## Computed values of Poisson's ratio, elastic constant C11 and bulk modulus for crystals of space group P3m1 that contain nitrogen

For 13 crystals of space group P3m1 that contain nitrogen, the Poisson's ratio, elastic constant C11 and bulk modulus were calculated with SevenNet-l3i5, using SevenNet 0.13.0, and are given below.

```
crystal    Poisson's ratio  C11 (GPa)  bulk modulus (GPa)
ZrTaNb2N4           0.2984     516.06              314.95
HfNbCN              0.3032     470.77              295.23
HfTiTaN3            0.3584     389.27              271.41
ZrHfAlN3            0.3247     406.05              262.95
HfNbCrN3            0.3785     261.59              196.55
ScGaInN3            0.3766     282.11              184.77
GaAlN2              0.2607     332.96              181.45
MgSiN2              0.3167     292.12              160.13
ScAlN2              0.3250     260.09              153.68
CdSiN2              0.3222     198.62              138.15
MgGeN2              0.2956     239.06              136.50
YGaN2               0.3835     172.40              124.35
MgSnN2              0.2897     189.72              105.88
```

No crystal in the table had an elastic constant C11 above that of ZrTaNb2N4, which was 516.06 GPa, or below that of YGaN2, which was 172.40 GPa. The bulk modulus tended to follow the elastic constant C11. Crystals whose elastic constant C11 was higher generally showed a higher bulk modulus. GaAlN2 and HfNbCrN3 went against this. With an elastic constant C11 of 332.96 GPa, GaAlN2 exceeded HfNbCrN3, at 261.59 GPa, yet the bulk modulus of GaAlN2 was 181.45 GPa and thus lower than the 196.55 GPa of HfNbCrN3. For MgSiN2 292.12 GPa, MgGeN2 239.06 GPa, MgSnN2 189.72 GPa, where only one element moved down its group, the elastic constant C11 decreased step by step. A mean elastic constant C11 of 416.14 GPa was found for the 3 crystals that contain niobium, compared with 276.24 GPa for the remaining ones.